### Data on crystals that contain arsenic: volume per atom, band gap and minimum optical phonon frequency

For 7 crystals that contain arsenic, the volume per atom, band gap and minimum optical phonon frequency given here were obtained from revPBE calculations carried out with GPAW.

```
crystal   structure  volume per atom (Å³)  band gap (eV)  min. optical phonon at Γ (cm⁻¹)
InAs       wurtzite                30.101           0.00                               40
GaInAs2       P-4m2                27.213           0.00                               61
In2AsP        P-4m2                28.428           0.00                               59
InBAsP          R3m                20.268           0.00                               73
Al2SbAs        P3m1                27.217           0.29                               58
MgBe2As2      P-3m1                16.458           0.49                               93
Al2AsP        P-4m2                22.547           1.36                              123
```

The volume per atom and the minimum optical phonon frequency tend to move in opposite directions: where the volume per atom is larger, the minimum optical phonon frequency is mostly lower. This is not without exceptions. In2AsP, whose volume per atom of 28.428 Å³ is larger than that of Al2SbAs (27.217 Å³), has a minimum optical phonon frequency of 59 cm⁻¹, which is higher than the 58 cm⁻¹ of Al2SbAs.

Taken separately, the 4 crystals that contain indium average 26.503 Å³ in volume per atom, and the rest average 22.074 Å³. Of all the crystals in the table, InAs shows the largest volume per atom (30.101 Å³) and MgBe2As2 the smallest (16.458 Å³).